Outward shift of the neighbours and maximum shift of a host atom for point defects in crystals that contain germanium

For 13 point defects in crystals that contain germanium I ran Tersoff calculations in LAMMPS 22 Jul 2025. The table gives the resulting outward shift of the neighbours and maximum shift of a host atom.

\begin{tabular}{lrrrr}
\hline
crystal & crystal structure & defect & mean outward shift of neighbours (Å) & max. shift of a host atom (Å) \\
\hline
Si7Ge & Pm & Si vacancy (site 3 of 7), cell of 31 atoms & 0.20 & 0.25 \\
Si13Ge3 & Cm & Ge vacancy (site 3 of 3), cell of 31 atoms & 0.17 & 0.23 \\
Si3Ge2 & C2/m & Ge vacancy (next to 3 Ge and 1 Si), cell of 29 atoms & 0.13 & 0.23 \\
Si2Ge & C2/m & Ge vacancy (next to 2 Ge and 2 Si), cell of 23 atoms & 0.11 & 0.21 \\
SiGe3 & Cm & Ge vacancy (site 3 of 9), cell of 35 atoms & 0.15 & 0.20 \\
SiGe7 & Amm2 & Ge vacancy (site 1 of 5), cell of 31 atoms & 0.15 & 0.18 \\
SiGe15 & Pm & Ge vacancy (site 2 of 15), cell of 31 atoms & 0.10 & 0.14 \\
SiGe & P3m1 & Ge vacancy (next to 1 Ge and 3 Si), cell of 31 atoms & 0.13 & 0.14 \\
Ge & P6\_3/mmc & Ge vacancy (site 1 of 2), cell of 31 atoms & 0.09 & 0.12 \\
Si11Ge & P3m1 & Si-on-Ge antisite, cell of 48 atoms & -0.03 & 0.04 \\
Si3Ge & Amm2 & Ge-on-Si antisite (next to 4 Si), +0.75\% biaxial strain in the (11-20) plane, cell of 32 atoms & 0.03 & 0.04 \\
SiGe2 & P3m1 & Ge-on-Si antisite (site 4 of 4), cell of 48 atoms & 0.03 & 0.04 \\
Si7Ge3 & Imm2 & Si-on-Ge antisite (site 1 of 2), cell of 30 atoms & -0.03 & 0.04 \\
\hline
\end{tabular}

The outward shift of the neighbours and the maximum shift of a host atom tend to rise together in this table. The Ge vacancy in SiGe3 and the Ge vacancy in Si3Ge2 go against this. The Ge vacancy in SiGe3 has the larger outward shift of the neighbours (0.15 Å against 0.13 Å), yet its maximum shift of a host atom is smaller: 0.20 Å against 0.23 Å. I see one more departure in the Ge vacancy in SiGe7 and the Ge vacancy in Si2Ge. Although the Ge vacancy in SiGe7 has the larger outward shift of the neighbours at 0.15 Å (the Ge vacancy in Si2Ge: 0.11 Å), the maximum shift of a host atom of the Ge vacancy in SiGe7 is smaller, at 0.18 Å compared with 0.21 Å for the Ge vacancy in Si2Ge.